### Maximum atomic spin moment and degree of spin polarisation near the Fermi level for a set of crystals that contain iron

PBE calculations in GPAW give the maximum atomic spin moment and degree of spin polarisation near the Fermi level of the 7 crystals that contain iron listed here. Before these calculations, all structures had been relaxed with PBEsol. The formula alone fixes the mean atomic mass, so it is not a result of the calculations.

```
crystal,structure,max. spin moment of an atom (μB),degree of spin polarisation (%),mean atomic mass (u)
MnFe2Si,Heusler,2.4,98,48.68
Fe3Ni,Cu3Au type,1.9,15,56.56
FePt,WC type,2.8,49,125.46
AlFe3H,Pm-3m,2.1,81,39.11
ScTi2FeO6,R3,3.4,99,29.25
FeCoPt2,Heusler,3.0,82,126.23
FePb3S4,Cmmm,3.2,98,100.71
```

Of all entries, ScTi2FeO6 has the highest degree of spin polarisation near the Fermi level (99 %) and Fe3Ni the lowest (15 %). The degree of spin polarisation near the Fermi level mostly rises with the maximum atomic spin moment: a larger maximum atomic spin moment tends to mean a higher degree of spin polarisation near the Fermi level. One exception is FeCoPt2. Its maximum atomic spin moment is larger than that of MnFe2Si, 3.0 μB against 2.4 μB, but its degree of spin polarisation near the Fermi level is lower, 82 % against 98 %.